Data set: Young's modulus, maximum zone-centre phonon frequency without LO shift and density of crystals of space group P6_3/mmc

Each row of the table corresponds to one of 8 crystals of space group P6_3/mmc and gives its Young's modulus, maximum zone-centre phonon frequency without LO shift and density. The values were calculated with PBE using VASP.

```
crystal   Young's modulus (GPa)  max. phonon at Γ, no LO shift (cm⁻¹)  density (g/cm³)
SrGa2P2                   106.5                                 302.8              4.2
NaHgSb                     22.4                                 130.7              6.3
InCuSe2                    27.2                                 308.0              5.1
ScInO3                    155.3                                 612.4              5.2
Pd                        107.0                                 211.8             11.5
K3P                        15.9                                 164.0              1.7
Mg2In2O5                  117.8                                 648.8              4.9
SrCuN                     104.4                                 263.4              5.8
```

The maximum zone-centre phonon frequency without LO shift is highest for Mg2In2O5, with 648.8 cm⁻¹, and lowest for NaHgSb, with 130.7 cm⁻¹. As a rule, though not without exceptions, the crystals whose maximum zone-centre phonon frequency without LO shift is higher are also those whose Young's modulus is higher. An example that runs the other way is InCuSe2, whose maximum zone-centre phonon frequency without LO shift of 308.0 cm⁻¹ is higher than the 211.8 cm⁻¹ of Pd, while its Young's modulus, 27.2 GPa, is lower than the 107.0 GPa found for Pd.

PBE usually gives volumes slightly larger than measured ones, and so densities that are slightly too low.